# Tabulated defect formation energy, outward shift of the neighbours and density of states near the Fermi level for point defects in crystals that contain indium

Here we turn to 6 point defects in crystals that contain indium. Their defect formation energy, outward shift of the neighbours and density of states near the Fermi level, as listed in the table, come from calculations with r2SCAN+D3(BJ) performed in the unnamed plane-wave code.

| crystal | crystal structure | defect | defect formation energy (eV) | mean outward shift of neighbours (Å) | DOS within 0.4 eV of the Fermi level (states/eV per atom) |
|---|---|---|---|---|---|
| InSb3Te6 | R3m | Te vacancy (site 5 of 6), cell of 29 atoms | 1.629 | -0.06 | 0.23 |
| In4CuAg | I422 | Cu-on-In antisite, cell of 24 atoms | 0.818 | -0.04 | 0.38 |
| LiIn2Ru | Heusler | Ru vacancy, cell of 31 atoms | -0.093 | -0.02 | 0.41 |
| GaInP2 | R-3m | In vacancy, cell of 27 atoms | 2.233 | 0.10 | 0.49 |
| ZrTiInN | P-6m2 | In vacancy (next to 6 In and 6 Ti), cell of 31 atoms | 2.641 | -0.01 | 0.51 |
| La4InTe3 | I4/mmm | Te vacancy (site 1 of 2), cell of 31 atoms | 4.826 | -0.03 | 0.53 |

Within this set, the Te vacancy in La4InTe3 shows the highest density of states near the Fermi level and the Te vacancy in InSb3Te6 the lowest. Crystals with a higher density of states near the Fermi level tend to have a higher defect formation energy as well. A comparison of the Ru vacancy in LiIn2Ru with the Te vacancy in InSb3Te6 runs the other way. With 0.41 states/eV per atom against 0.23 states/eV per atom, the density of states near the Fermi level of the Ru vacancy in LiIn2Ru is higher, while its defect formation energy, -0.093 eV against 1.629 eV, is lower. Defect energies in this section are for neutral defects, with atoms exchanged with the pure elements.